Films that contain phosphorus: minimum direct gap and ionisation energy

We calculated the minimum direct gap and ionisation energy of 12 films that contain phosphorus. The method was r2SCAN, and the program was VASP. The geometries used here come from an earlier relaxation with PBEsol.

| crystal | crystal structure | film | minimum direct gap (eV) | ionisation energy (eV) |
|---|---|---|---|---|
| AlPS4(100) | I-4 | 11.1 Å | 2.415 | 6.756 |
| Al2AsP(11-20) | R3m | 3.9 Å | 2.538 | 6.093 |
| Al5As2P3(11-20) | R3m | 7.9 Å | 1.771 | 5.873 |
| Al3AsP2(11-20) | P3m1 | 9.8 Å | 1.333 | 5.833 |
| Al2InP3(010) | Imm2 | 11.9 Å | 1.999 | 5.794 |
| Al3In2AsP4(11-20) | R3m | 8.0 Å | 1.902 | 5.763 |
| Al3SbAsP(010) | Cm | 8.2 Å | 1.517 | 5.580 |
| B2PN(11-20) | P3m1 | 5.8 Å | 1.291 | 5.424 |
| InP(110) | zinc blende | 6.2 Å | 1.325 | 5.392 |
| In2AsP(11-20) | R3m | 10.6 Å | 1.254 | 5.234 |
| In3SbAsP(010) | Imm2 | 10.9 Å | 0.830 | 4.865 |
| CaCuP(11-20) | P6_3/mmc | 4.0 Å | 1.192 | 3.859 |

In this table, minimum direct gap and ionisation energy mostly rise together. A few crystals may depart from this. Al2InP3(010) and Al5As2P3(11-20) run against this trend. Al2InP3(010) has the larger minimum direct gap (1.999 eV against 1.771 eV). Yet its ionisation energy is lower, at 5.794 eV against 5.873 eV. Al3In2AsP4(11-20) and Al3AsP2(11-20) form another exception. The minimum direct gap of Al3In2AsP4(11-20) (1.902 eV) is larger than that of Al3AsP2(11-20) (1.333 eV). The ionisation energy of Al3In2AsP4(11-20) (5.763 eV) is, however, lower than that of Al3AsP2(11-20) (5.833 eV). Of the crystals listed, 7 contain aluminium. These have a mean ionisation energy of 5.956 eV, compared with 4.955 eV for the remainder. Of all crystals listed, AlPS4(100) has the highest ionisation energy (6.756 eV). CaCuP(11-20) has the lowest ionisation energy (3.859 eV).